Using the unnamed code with r2SCAN, the distance to the site's neighbours, density of states near the Fermi level, change in volume per atom and substitution energy were calculated for 11 germanium-doped crystals, and the results are gathered in the table.

| crystal | crystal structure | defect | mean distance to neighbours (Å) | DOS within 0.4 eV of the Fermi level (states/eV per atom) | change in volume (%) | substitution energy (eV) |
|---|---|---|---|---|---|---|
| Nb2GaC | P6_3/mmc | Ge-doped, cell of 32 atoms | 2.9726 | 0.400 | -0.10 | 0.132 |
| Zr5Si3 | P6_3/mcm | Ge-doped, cell of 48 atoms | 2.9502 | 0.478 | 0.17 | -0.023 |
| TiTaSi4 | F222 | Ge-doped, cell of 36 atoms | 2.8539 | 0.261 | 0.50 | 0.435 |
| InPt7 | Fm-3m | Ge-doped, cell of 32 atoms | 2.7800 | 0.976 | -0.71 | 0.711 |
| TiTa2Si2 | P4/mbm | Ge-doped, cell of 30 atoms | 2.6286 | 0.318 | 0.48 | 0.659 |
| LiRh2Si2 | P4/mbm | Ge-doped, cell of 30 atoms | 2.6249 | 0.239 | 0.74 | 0.709 |
| TiAlCo2 | Heusler | Ge-doped, cell of 32 atoms | 2.5106 | 0.333 | 0.07 | 0.255 |
| YIr2Si2 | I4/mmm | Ge-doped, cell of 25 atoms | 2.4672 | 0.294 | 0.68 | 0.828 |
| BaCu6As2 | P4/mmm | Ge-doped, cell of 36 atoms | 2.4387 | 0.295 | 0.13 | 0.876 |
| Si5C | I-4m2 | Ge-doped, cell of 54 atoms | 2.3165 | 0.058 | 0.21 | 0.166 |
| VGaC2 | P3m1 | Ge-doped, cell of 32 atoms | 1.9865 | 0.342 | -0.95 | -0.351 |

Of all entries, Ge-doped LiRh2Si2 shows the largest change in volume per atom, 0.74 %, and Ge-doped VGaC2 the smallest, -0.95 %. Looking down the table, the crystals with a higher density of states near the Fermi level mostly show a smaller change in volume per atom. Ge-doped YIr2Si2 does not fit this tendency: its density of states near the Fermi level is higher than that of Ge-doped Si5C (0.294 states/eV per atom against 0.058 states/eV per atom), yet its change in volume per atom is larger (0.68 % against 0.21 %). On average, the change in volume per atom comes to 0.46 % for the 6 crystals that contain silicon and to -0.31 % for the others.

All defects considered here are neutral. Their energies are for atoms exchanged with the pure elements.